Crystals of the Cu3Au type: density and lattice parameter a

Below are the density and lattice parameter a of 10 crystals of the Cu3Au type. All values come from calculations with r2SCAN in VASP 6.6.1.

| crystal | density (g/cm³) | a (Å) |
|---|---|---|
| Zr3Cu | 7.033 | 4.3020 |
| K3Sr | 1.207 | 6.5574 |
| ThTl3 | 12.664 | 4.8034 |
| Ca3Pb | 4.230 | 5.0466 |
| VIr3 | 18.753 | 3.8161 |
| ThRh3 | 12.968 | 4.1063 |
| MgCd3 | 7.123 | 4.3844 |
| Li3La | 2.397 | 4.8008 |
| LuAl3 | 5.849 | 4.1726 |
| Zn3W | 11.304 | 3.8217 |

Of all entries, K3Sr shows the largest lattice parameter a and VIr3 the smallest, with 6.5574 Å and 3.8161 Å respectively. The lattice parameter a and the density tend to move in opposite directions: crystals with a larger lattice parameter a mostly show a lower density.

An exception is ThTl3 against LuAl3: ThTl3 has the larger lattice parameter a of the two (4.8034 Å against 4.1726 Å), yet its density of 12.664 g/cm³ is higher than that of LuAl3 (5.849 g/cm³). Although the lattice parameter a of VIr3 (3.8161 Å) is close to that of Zn3W (3.8217 Å), the densities are clearly apart, 18.753 g/cm³ and 11.304 g/cm³.